This table collects calculated band gaps for 8 crystals that contain scandium. The calculations were carried out in FLEUR MaX-R8.1 with PBE. Prior to the calculations reported here, each structure was relaxed with r2SCAN. The mean atomic mass was not calculated but simply worked out from each formula.

```
crystal,band gap (eV),mean atomic mass (u)
Sc4InN5 (Immm),0.62,36.47
ScIn3 (Cu3Au type),0.00,97.35
ScGaN2 (P4/mmm),0.00,35.67
Sc3Ru2 (P6_3/m),0.00,67.40
ScAlN2 (P4/mmm),0.72,24.99
MgScAu6 (P-6m2),0.00,156.39
ScInN2 (P4/mmm),0.52,46.95
ScAl2InN4 (P4/mmm),0.42,33.72
```

The band gap does not change in one direction along the series ScAlN2 0.72 eV, ScGaN2 0.00 eV, ScInN2 0.52 eV, even though only a single element is swapped down the group. Crystals whose mean atomic mass is higher mostly turn out to have a smaller band gap. Sc4InN5 and ScAl2InN4 are a case where the tendency fails, since Sc4InN5 has the higher mean atomic mass (36.47 u compared with 33.72 u) but a band gap that is larger (0.62 eV compared with 0.42 eV). A further exception is found with ScInN2 and ScGaN2. Here ScInN2 has the higher mean atomic mass (46.95 u against 35.67 u), yet its band gap is larger than that of ScGaN2 (0.52 eV against 0.00 eV).

As is usual for PBE, the band gaps obtained are likely to be smaller than measured ones.